For 10 films that contain cadmium, ionisation energy, band gap and electron affinity were calculated with PBE, using VASP. The table gives the results.

| crystal | crystal structure | film | ionisation energy (eV) | band gap (eV) | electron affinity (eV) |
|---|---|---|---|---|---|
| BaCd2P2(10-11) | P-3m1 | 6.9 Å | 3.6 | 1.07 | 2.58 |
| CaZn2CdO4(110) | – | 9 Å, Ca at the surface | 3.9 | 0.25 | 3.65 |
| CdGeN2(11-20) | R3m | 6.7 Å | 5.3 | 0.39 | 4.91 |
| ZnCdTeSe(11-20) | R3m | 10.9 Å | 5.4 | 1.30 | 4.14 |
| ZnCd3Se2S2(010) | Cm | 6.3 Å | 5.8 | 1.67 | 4.09 |
| Cd2SeS(100) | Pmn2_1 | 4.3 Å | 5.9 | 2.00 | 3.89 |
| Cd4SeS3(11-20) | P3m1 | 10.6 Å | 5.9 | 1.56 | 4.36 |
| CdS(11-20) | wurtzite | 10.5 Å | 6.1 | 1.73 | 4.33 |
| Zn6Cd2SeS7(11-20) | – | 8 Å, Se at the surface | 6.1 | 2.24 | 3.86 |
| CdMoSnO6(11-20) | P312 | 8.0 Å | 7.2 | 1.59 | 5.63 |

2.24 eV for Zn6Cd2SeS7(11-20) is the largest band gap listed. The smallest is 0.25 eV, for CaZn2CdO4(110). Crystals with a larger band gap mostly have a higher ionisation energy as well.

Against the trend, Cd2SeS(100) has a larger band gap than CdMoSnO6(11-20), 2.00 eV against 1.59 eV, and an ionisation energy that is lower, 5.9 eV against 7.2 eV. Mean band gap: 1.84 eV for the 5 crystals that contain sulfur, 0.92 eV for the others.